## Band gaps of crystals that contain lithium

Calculated band gaps for 12 crystals that contain lithium (PBEsol, CP2K). Geometries: taken from a prior relaxation with PBE. The mean atomic mass needs no calculation beyond the formula.

```
crystal             mean atomic mass (u)  band gap (eV)
Li3Pt3Sn2 (Pmm2)                   105.4           0.00
Li2Zn2AgAu (P-6m2)                  74.9           0.00
LiInTl2Cl6 (P-3m1)                  74.3           3.39
LiAg3Cl4 (C2/m)                     59.0           1.25
LiAg (R-3m)                         57.4           0.00
NaLiNbSe2 (P3m1)                    56.2           0.00
LiTa2HO6 (R3)                       46.6           3.34
Li2GeSe2S (Cc)                      46.1           1.58
Li4Cu2GeSb (P-4m2)                  43.7           0.00
LiZrCuS3 (Cmcm)                     43.0           0.44
Li3Ni2SbO6 (C2/c)                   29.7           0.25
Li2VSbO6 (P4/m)                     28.3           0.39
```

No clear trend links the mean atomic mass to the band gap here.